Volume per atom, formation energy and density of crystals that contain molybdenum

We calculated the volume per atom, formation energy and density of 15 crystals that contain molybdenum with PBEsol, using VASP 6.6.1, and collected the results in the table. The formula alone determines the mean atomic mass, so that column is not a result of the calculations.

```json
[
  {"crystal": "Li5MoAs2N (P4/mmm)", "mean atomic mass (u)": 33, "volume per atom (Å³)": 13.19, "formation energy (eV/atom)": -0.5169, "density (g/cm³)": 4.1},
  {"crystal": "CoMoSi4 (R-3m)", "mean atomic mass (u)": 45, "volume per atom (Å³)": 13.97, "formation energy (eV/atom)": -0.3251, "density (g/cm³)": 5.3},
  {"crystal": "NaLiMo2O4 (C2/m)", "mean atomic mass (u)": 36, "volume per atom (Å³)": 9.81, "formation energy (eV/atom)": -1.9334, "density (g/cm³)": 6.0},
  {"crystal": "Zr3GaMo3Sn (R3)", "mean atomic mass (u)": 94, "volume per atom (Å³)": 17.94, "formation energy (eV/atom)": -0.1724, "density (g/cm³)": 8.7},
  {"crystal": "Nb2MoN3 (P-3m1)", "mean atomic mass (u)": 54, "volume per atom (Å³)": 10.29, "formation energy (eV/atom)": -0.8937, "density (g/cm³)": 8.7},
  {"crystal": "WMoSbAsP2 (Cm)", "mean atomic mass (u)": 90, "volume per atom (Å³)": 16.77, "formation energy (eV/atom)": -0.1906, "density (g/cm³)": 8.9},
  {"crystal": "MoPbO3 (cubic perovskite)", "mean atomic mass (u)": 70, "volume per atom (Å³)": 12.56, "formation energy (eV/atom)": -1.6555, "density (g/cm³)": 9.3},
  {"crystal": "Nb4WMo3 (I4/mmm)", "mean atomic mass (u)": 105, "volume per atom (Å³)": 16.34, "formation energy (eV/atom)": -0.1130, "density (g/cm³)": 10.7},
  {"crystal": "TaWMoAs3 (Amm2)", "mean atomic mass (u)": 114, "volume per atom (Å³)": 16.30, "formation energy (eV/atom)": -0.2623, "density (g/cm³)": 11.6},
  {"crystal": "TaNbMo2 (C2/m)", "mean atomic mass (u)": 116, "volume per atom (Å³)": 16.33, "formation energy (eV/atom)": -0.0935, "density (g/cm³)": 11.8},
  {"crystal": "Ta2Co9Mo (R3m)", "mean atomic mass (u)": 82, "volume per atom (Å³)": 11.36, "formation energy (eV/atom)": -0.2214, "density (g/cm³)": 12.0},
  {"crystal": "Co5Ir3Mo8 (Fmm2)", "mean atomic mass (u)": 102, "volume per atom (Å³)": 13.33, "formation energy (eV/atom)": -0.1230, "density (g/cm³)": 12.8},
  {"crystal": "NbW2Mo2 (Fmm2)", "mean atomic mass (u)": 130, "volume per atom (Å³)": 15.86, "formation energy (eV/atom)": -0.0477, "density (g/cm³)": 13.7},
  {"crystal": "Ta5MoC6 (C2/m)", "mean atomic mass (u)": 89, "volume per atom (Å³)": 10.85, "formation energy (eV/atom)": -0.5457, "density (g/cm³)": 13.7},
  {"crystal": "W5MoN6 (Imm2)", "mean atomic mass (u)": 92, "volume per atom (Å³)": 10.08, "formation energy (eV/atom)": -0.3445, "density (g/cm³)": 15.1}
]
```

The volume per atom ranges from 9.81 Å³ for NaLiMo2O4 up to 17.94 Å³ for Zr3GaMo3Sn. Compare the formation energy and volume per atom columns: a higher formation energy tends to go with a larger volume per atom. Not every pair follows this. For NbW2Mo2 and Zr3GaMo3Sn the formation energy is -0.0477 eV/atom and -0.1724 eV/atom, and the volume per atom is 15.86 Å³ and 17.94 Å³, so NbW2Mo2 has the higher formation energy but the smaller volume per atom. The 3 crystals that contain nitrogen have a mean volume per atom of 11.19 Å³, the others one of 14.29 Å³.